**Table of maximum lasting d-shell moment and maximum instantaneous d-shell moment for crystals that contain palladium**

We calculated the maximum lasting d-shell moment and maximum instantaneous d-shell moment of 13 crystals that contain palladium with PBEsol+DMFT. The calculations were run in w2dynamics, and the results are collected in the table below. The crystal structures were relaxed beforehand with r2SCAN, a different method from the one used for the values here. The calculations assume a paramagnet at 600 K. The mean atomic mass is not a result of the calculations. It follows directly from the chemical formula.

| crystal | mean atomic mass (u) | max. lasting moment of a d shell (μB) | max. instantaneous moment of a d shell (μB) |
|---|---|---|---|
| InAu2Pd (P4/mmm) | 153.8 | 0.01 | 0.64 |
| Fe2PdPt5 (I4/mmm) | 149.2 | 2.92 | 3.06 |
| InAuPd (half-Heusler) | 139.4 | 0.01 | 0.66 |
| PdRh2 (Immm) | 104.1 | 0.22 | 1.32 |
| CrPd4 (I4/m) | 95.5 | 4.20 | 4.31 |
| TiPd (Pmma) | 77.1 | 0.31 | 1.68 |
| NiPd2IrSi4 (Pm) | 72.0 | 0.03 | 0.97 |
| BaPd3O4 (Cmmm) | 65.1 | 0.01 | 0.77 |
| Ta2PdO6 (P4_2/mnm) | 62.7 | 1.61 | 1.72 |
| Ta2PdO6 (P-42_1m) | 62.7 | 1.65 | 1.75 |
| Ba6Pd5O15 (R32) | 61.4 | 1.66 | 1.75 |
| LiZrAlPd (F-43m) | 57.9 | 0.01 | 0.83 |
| MgPd4O8 (R-3m) | 44.5 | 1.69 | 1.77 |

Among these crystals the maximum instantaneous d-shell moment is largest for CrPd4 and smallest for InAu2Pd, with values of 4.31 μB and 0.64 μB. Broadly, the maximum instantaneous d-shell moment follows the maximum lasting d-shell moment: a larger maximum lasting d-shell moment mostly goes with a larger maximum instantaneous d-shell moment.